Crystals that contain molybdenum: median optical transition energy, volume per atom, formation energy and refractive index at 193 nm

Listed below are 7 crystals that contain molybdenum. For each, the median optical transition energy, volume per atom, formation energy and refractive index at 193 nm were obtained by calculation with PBEsol in VASP 6.6.1.

| crystal | median optical transition energy (eV) | volume per atom (Å³) | formation energy (eV/atom) | refractive index at 193 nm |
|---|---|---|---|---|
| MoSi2 (P6_222) | 2.956 | 13.2 | -0.58 | 2.2 |
| W3MoO12 (I4mm) | 4.039 | 13.9 | -2.15 | 1.5 |
| V2MoO8 (Cmm2) | 4.269 | 12.8 | -2.20 | 1.8 |
| ZrMo2O8 (C2/m) | 6.153 | 16.4 | -2.43 | 2.0 |
| ZrWMoO8 (Cm) | 6.348 | 16.6 | -2.47 | 2.0 |
| Nb2MoO8 (Cmm2) | 4.881 | 13.9 | -2.48 | 1.5 |
| Ta2MoO8 (Cmm2) | 4.924 | 13.8 | -2.57 | 1.6 |

Crystals with a higher median optical transition energy tend to have a larger volume per atom as well. The tendency does not hold for Ta2MoO8 and W3MoO12. With a median optical transition energy of 4.924 eV, Ta2MoO8 exceeds W3MoO12 (4.039 eV), but the volume per atom of Ta2MoO8, 13.8 Å³, is smaller than that of W3MoO12, 13.9 Å³. The median optical transition energy ranges from 2.956 eV for MoSi2 to 6.348 eV for ZrWMoO8.